## Summary of band gaps for crystals of three elements

The table lists the band gaps of 14 crystals of three elements, calculated with r2SCAN+D4 in VASP. Structures relaxed previously with r2SCAN were used for these calculations. Mean atomic masses are given for reference and were obtained from the formulae, not from the calculations.

```
crystal	mean atomic mass (u)	band gap (eV)
Cd4Sb2Se (P-6m2)	110.30	0.000
Li2AgBi (F-43m)	82.68	0.000
RbKBa6 (P-6m2)	118.57	0.000
SrAg2Si2 (I4/mmm)	71.91	0.000
GaCu2Ag (P4/mmm)	76.17	0.000
CdHg3As8 (C222)	109.46	0.000
GaB2P3 (P3m1)	30.71	0.326
GaInS3 (P6_3/mmc)	56.14	0.336
Al2SbAs (R3m)	62.66	0.888
SrZn2N2 (P-3m1)	49.28	0.937
Al3SbAs2 (Cm)	58.76	1.328
Zn2SeS (Pm)	60.45	2.099
Zn2SeS (Cm)	60.45	2.172
Si2N2O (Cmc2_1)	20.04	5.632
```

On the whole, the mean atomic mass is lower where the band gap is larger, although the tendency is not strict. The tendency does not hold for Zn2SeS (Pm) compared with GaB2P3. With band gap values of 2.099 eV and 0.326 eV, their mean atomic masses are 60.45 u and 30.71 u, so the mean atomic mass of Zn2SeS (Pm) is higher.